Table of effective electron mass, density and volume per atom for crystals of space group Pmm2 that contain phosphorus

Calculations with PBE in GPAW gave the effective electron mass, density and volume per atom of 7 crystals of space group Pmm2 that contain phosphorus, which are collected in this table.

| crystal | electron mass (mₑ) | density (g/cm³) | volume per atom (Å³) |
|---|---|---|---|
| AlInAsP | 0.1 | 4.1 | 24.785 |
| CdHgPCl | 0.2 | 5.4 | 29.375 |
| Al6Sb3As2P | 0.3 | 3.7 | 26.133 |
| Al3InAs2P2 | 0.3 | 3.6 | 23.485 |
| Al3AsP2 | 0.3 | 2.8 | 21.769 |
| Al4As3P | 0.3 | 3.3 | 22.885 |
| B4P3N | 0.4 | 3.0 | 10.250 |

The volume per atom tended to follow the density. Crystals whose density was higher generally showed a larger volume per atom. The tendency did not hold for AlInAsP and Al6Sb3As2P. AlInAsP had a density of 4.1 g/cm³ and a volume per atom of 24.785 Å³, while Al6Sb3As2P had 3.7 g/cm³ and 26.133 Å³, so the higher density came with the smaller volume per atom. The relation used for density was the mean atomic mass (u) divided by the volume per atom (Å³), times 1.6605 for a value in g/cm³.

Volumes from PBE are usually slightly larger than measured ones, which makes the densities slightly too low. These calculations did not establish that all of the crystals can be made. Some of them have been described only on paper.